Calculations with PET-OMAD-S in UPET 0.3.1 supplied the mean nearest-neighbour distance and surface energy shown for the 15 films with (100) faces that contain arsenic in this table.

| crystal | crystal structure | film | mean nearest-neighbour distance (Å) | surface energy (J/m²) |
|---|---|---|---|---|
| AlGa2In2As5(100) | Imm2 | 6.2 Å | 2.4996 | 0.632 |
| Al3AsP2(100) | Pmn2_1 | 7.9 Å | 2.3527 | 0.922 |
| Al4GaAs2P3(100) | Imm2 | 5.9 Å | 2.3638 | 0.924 |
| GaAlAs2(100) | P-4m2 | 14.3 Å | 2.4426 | 0.711 |
| PdPtAs4(100) | P-1 | 8.4 Å | 2.4235 | 1.177 |
| Ga2InAs3(100) | I-4m2 | 10.4 Å | 2.4815 | 0.586 |
| Al3GaInAs5(100) | Imm2 | 4.1 Å | 2.4356 | 0.597 |
| Zr4As4C(100) | I4/mmm | 4.6 Å | 2.4247 | 0.712 |
| Al3As2P(100) | I-4m2 | 6.0 Å | 2.3973 | 0.888 |
| InPt2As(100) | Pmn2_1 | 7.4 Å | 2.5126 | 1.175 |
| Ga2AsP(100) | Pmn2_1 | 7.9 Å | 2.3502 | 0.671 |
| TaAs(100) | I4_1md | 6.9 Å | 2.5584 | 2.352 |
| AlGa4As5(100) | Imm2 | 8.1 Å | 2.4393 | 0.665 |
| Ti2AlPt2As(100) | Pmn2_1 | 7.7 Å | 2.4845 | 1.791 |
| ZrCuSiAs(100) | P4/nmm | 7.3 Å | 2.4792 | 1.670 |

The highest surface energy in the set belongs to TaAs(100) (2.352 J/m²), and the lowest belongs to Ga2InAs3(100) (0.586 J/m²). Plotted against each other, the surface energy and the mean nearest-neighbour distance of these crystals scatter without a clear trend. Separating out the 7 crystals that contain gallium gives a mean surface energy of 0.684 J/m² for that group and 1.336 J/m² for the remainder.